**Results for crystals of space group P-1: formation energy, minimum optical phonon frequency and effective electron mass**

The table lists the formation energy, minimum optical phonon frequency and effective electron mass of 10 crystals of space group P-1, as calculated with r2SCAN+D3(BJ) in the unnamed plane-wave code.

| crystal | formation energy (eV/atom) | min. optical phonon at Γ (cm⁻¹) | electron mass (mₑ) |
|---|---|---|---|
| SnAs2H22C16Br6F2 | -0.3051 | 21.3 | 1.814 |
| H5C5N3O | -0.1976 | 54.4 | 2.192 |
| PH13C16O2 | -0.1672 | 44.3 | 2.227 |
| C4S3Cl4 | -0.0248 | 40.4 | 2.180 |
| H4C8N | 0.0484 | 52.5 | 2.132 |
| C4S3Br4 | 0.0643 | 21.9 | 1.497 |
| C8NCl4 | 0.0654 | 32.0 | 3.722 |
| As2H2C9S2Cl2 | 0.1423 | 29.7 | 2.910 |
| H6Se4C13 | 0.1844 | 23.6 | 4.440 |
| H2C7S6 | 0.2294 | 47.4 | 2.490 |

H5C5N3O shows the highest minimum optical phonon frequency of the table and SnAs2H22C16Br6F2 the lowest. Within this set, the minimum optical phonon frequency and the effective electron mass vary without a clear connection. The 3 crystals that contain nitrogen have a mean minimum optical phonon frequency of 46.3 cm⁻¹, against 32.7 cm⁻¹ for the remaining crystals.